The table below gives the density and volume per atom of 8 crystals that contain barium, which I calculated with AM05 in VASP 6.6.1. I did not calculate the mean atomic mass. It follows from the chemical formula.

```
crystal                    mean atomic mass (u)  density (g/cm³)  volume per atom (Å³)
BaS (rock salt)                            84.7              4.3                 32.72
BaSi (Cmcm)                                82.7              4.5                 30.67
BaSn5 (P6/mmm)                            121.8              6.9                 29.25
BaZn2As2 (I4/mmm)                          83.6              6.2                 22.53
BaO2 (I4/mmm)                              56.4              5.6                 16.69
BaMoO3 (cubic perovskite)                  56.3              7.2                 13.03
BaTiO3 (Amm2)                              46.6              6.0                 12.97
BaTiO3 (P4mm)                              46.6              6.0                 12.91
```

As a rule, a higher mean atomic mass goes with a larger volume per atom in this table, with some exceptions. BaSn5 goes against this. Its mean atomic mass is higher than that of BaS (121.8 u against 84.7 u), yet its volume per atom is smaller (29.25 Å³ against 32.72 Å³). With mean atomic mass values of 82.7 u and 83.6 u, BaSi and BaZn2As2 are almost equal in this respect, yet their volume per atom differs clearly: 30.67 Å³ against 22.53 Å³.